Table of density and band gap for crystals that contain arsenic

The density and band gap given below were computed for 12 crystals that contain arsenic at the r2SCAN level, with the unnamed code used for all runs.

```
crystal,structure,density (g/cm³),band gap (eV)
Mn2As2O7,C2/m,4.444,1.12
CsAs4F13,I-4,3.701,5.85
Ti2AsC,R-3m,5.661,0.00
BaFe2As2,I4/mmm,6.802,0.00
Ga2InAs3,I-4m2,5.394,0.48
Lu2BiAs,P4/nmm,8.755,0.00
Al3AgAs2Te2,P-4m2,4.636,1.19
GaInAsN,P3m1,5.960,0.00
CdAs,Pbca,6.492,0.46
In4SbAsP2,R3m,5.194,0.00
TaWMoAs3,R3,11.461,0.00
Al2In2Sb3As,Cmm2,4.942,0.56
```

A larger band gap mostly goes together with a lower density in this table. A counterexample is given by CdAs and In4SbAsP2. Although CdAs has the larger band gap (0.46 eV against 0.00 eV), a higher density is obtained for it (6.492 g/cm³ against 5.194 g/cm³).